### A comparison of Poisson's ratio, lattice parameter b, lattice parameter a and Young's modulus across crystals of space group P2/c that contain oxygen

For this report I calculated the Poisson's ratio, lattice parameter b, lattice parameter a and Young's modulus of 6 crystals of space group P2/c that contain oxygen, using SevenNet-l3i5 in SevenNet 0.13.0, and the results are gathered in the table below.

```
crystal,Poisson's ratio,b (Å),a (Å),Young's modulus (GPa)
GaInAg2O4,0.370,6.410,6.596,92
YNbO4,0.315,5.509,5.160,155
AlGaCu2O4,0.326,5.895,5.985,165
NbAlO4,0.345,5.527,4.591,182
NbGaO4,0.349,5.661,4.682,168
SnSiO3,0.230,4.844,5.448,107
```

Broadly speaking, the Young's modulus falls as the lattice parameter a rises, though there are some exceptions. One exception concerns AlGaCu2O4 and YNbO4. The lattice parameter a is larger for AlGaCu2O4 (5.985 Å) than for YNbO4 (5.160 Å), while the Young's modulus of AlGaCu2O4, at 165 GPa, is higher than that of YNbO4, at 155 GPa. Of the crystals in the table, GaInAg2O4 has the largest lattice parameter a (6.596 Å) and NbAlO4 has the smallest lattice parameter a (4.591 Å).